Surface energy and mean nearest-neighbour distance in a set of films with (11-20) faces

This table presents the surface energy and mean nearest-neighbour distance of 10 films with (11-20) faces. The values were computed with PBEsol using Quantum ESPRESSO.

| crystal | crystal structure | film | surface energy (J/m²) | mean nearest-neighbour distance (Å) |
|---|---|---|---|---|
| Al2GaP2N(11-20) | P3m1 | 3.6 Å | 0.5 | 2.07 |
| SrLa(11-20) | WC type | 5.8 Å | 0.6 | 3.65 |
| CdAs2O6(11-20) | P-31m | 4.9 Å | 0.8 | 1.81 |
| LiCoSeO(11-20) | R3m | 9.4 Å | 1.0 | 1.98 |
| PdRuSi4(11-20) | R-3m | 4.0 Å | 1.3 | 2.40 |
| ScInO3(11-20) | P3m1 | 10.1 Å | 1.5 | 2.05 |
| MgTiIn2N4(11-20) | P-6m2 | 5.3 Å | 1.5 | 2.01 |
| WN(11-20) | wurtzite | 8.7 Å | 1.7 | 1.99 |
| Zr2CN(11-20) | R-3m | 8.2 Å | 3.2 | 2.20 |
| MoC(11-20) | WC type | 4.3 Å | 3.8 | 2.06 |

No clear relation between the mean nearest-neighbour distance and the surface energy appears in this table.